The table listed the maximum atomic spin moment and gap between filled and empty levels of 6 point defects in crystals that contain sulfur, calculated with r2SCAN+D3(BJ)-ATM in the unnamed code. Structural relaxation had been carried out earlier with a different method, r2SCAN+D3(BJ).

| crystal | crystal structure | defect | max. spin moment of an atom (μB) | gap between filled and empty levels (eV) |
|---|---|---|---|---|
| TiSnSeS3 | P3m1 | Ti-on-Sn antisite (next to 6 S), cell of 36 atoms | 0.051 | 0.00 |
| GaIn3Se3S | P3m1 | In-on-Se antisite (site 3 of 3), cell of 32 atoms | 0.138 | 0.00 |
| TiS3 | P2_1/m | N-doped, cell of 32 atoms | 0.072 | 0.00 |
| Al4Se3S | P3m1 | Zn-doped, cell of 32 atoms | 0.068 | 0.00 |
| HfS3 | P2_1/m | Bi-doped, cell of 32 atoms | 0.287 | 0.25 |
| As2S3 | P2_1/c | Cd-doped, cell of 40 atoms | 0.270 | 0.45 |

Bi-doped HfS3 showed the largest maximum atomic spin moment in the table (0.287 μB), while the smallest maximum atomic spin moment, 0.051 μB, was found for the Ti-on-Sn antisite in TiSnSeS3. The table showed a tendency for crystals of larger maximum atomic spin moment to have a larger gap between filled and empty levels. Not every crystal followed this tendency. Bi-doped HfS3, with a maximum atomic spin moment of 0.287 μB, had a larger maximum atomic spin moment than Cd-doped As2S3 (0.270 μB), yet its gap between filled and empty levels of 0.25 eV was smaller than the 0.45 eV of Cd-doped As2S3. For the 3 crystals that contain selenium, the mean maximum atomic spin moment came to 0.086 μB. The remaining crystals averaged 0.210 μB.